Crystals of two elements: computed density, volume per atom and density of states near the Fermi level

This table holds 7 crystals of two elements. Its columns give the density, volume per atom and density of states near the Fermi level. All values came from r2SCAN calculations in VASP.

| crystal | structure | density (g/cm³) | volume per atom (Å³) | DOS within 0.2 eV of the Fermi level (states/eV per atom) |
|---|---|---|---|---|
| NiCu3 | Cmmm | 9.229 | 11.22 | 0.5 |
| WSb2 | I4/mcm | 11.283 | 20.97 | 0.6 |
| Si5Pb3 | C222 | 7.128 | 22.19 | 0.4 |
| Th3Pb2 | P4/mbm | 11.614 | 31.76 | 0.9 |
| Ge3Sn | R3m | 5.396 | 25.90 | 0.0 |
| MnCo3 | R-3m | 8.336 | 11.54 | 0.6 |
| Be2Si | antifluorite | 2.075 | 12.30 | 0.1 |

The highest density of states near the Fermi level belonged to Th3Pb2. It came to 0.9 states/eV per atom. The lowest belonged to Ge3Sn, at 0.0 states/eV per atom. A higher density generally went with a higher density of states near the Fermi level. This was a tendency, not a strict rule. The tendency failed for NiCu3 and MnCo3. NiCu3 had a higher density (9.229 g/cm³ against 8.336 g/cm³). But its density of states near the Fermi level of 0.5 states/eV per atom was lower than the 0.6 states/eV per atom of MnCo3.